## Calculated values of bulk modulus, density, mean nearest-neighbour distance and Young's modulus for crystals of space group Pm-3m

The table lists 10 crystals of space group Pm-3m together with their bulk modulus, density, mean nearest-neighbour distance and Young's modulus, calculated with PBEsol in VASP.

\begin{tabular}{lrrrr}
\hline
crystal & bulk modulus (GPa) & density (g/cm³) & mean nearest-neighbour distance (Å) & Young's modulus (GPa) \\
\hline
Ba4Te3S & 34 & 5.1 & 3.41 & 49 \\
CsRb3F4 & 28 & 4.1 & 2.86 & 35 \\
SnPb3F8 & 78 & 7.3 & 2.53 & 64 \\
HgPb3S4 & 62 & 8.1 & 2.90 & 71 \\
Sc3AlC & 106 & 3.2 & 2.42 & 206 \\
NaLi3F4 & 66 & 2.6 & 2.11 & 110 \\
Li8S3O & 48 & 1.7 & 2.25 & 75 \\
TiTa3C4 & 329 & 12.4 & 2.21 & 563 \\
Ba3GeO4 & 84 & 5.9 & 2.69 & 105 \\
Rb4Br3F & 15 & 3.4 & 3.33 & 20 \\
\hline
\end{tabular}

A higher bulk modulus goes, as a rule, with a higher Young's modulus. Of SnPb3F8 and Li8S3O, it is SnPb3F8 that has the higher bulk modulus (78 GPa, against 48 GPa for Li8S3O). Its Young's modulus, however, is lower: 64 GPa against 75 GPa. The highest bulk modulus in the table belongs to TiTa3C4, with 329 GPa, and the lowest to Rb4Br3F, with 15 GPa.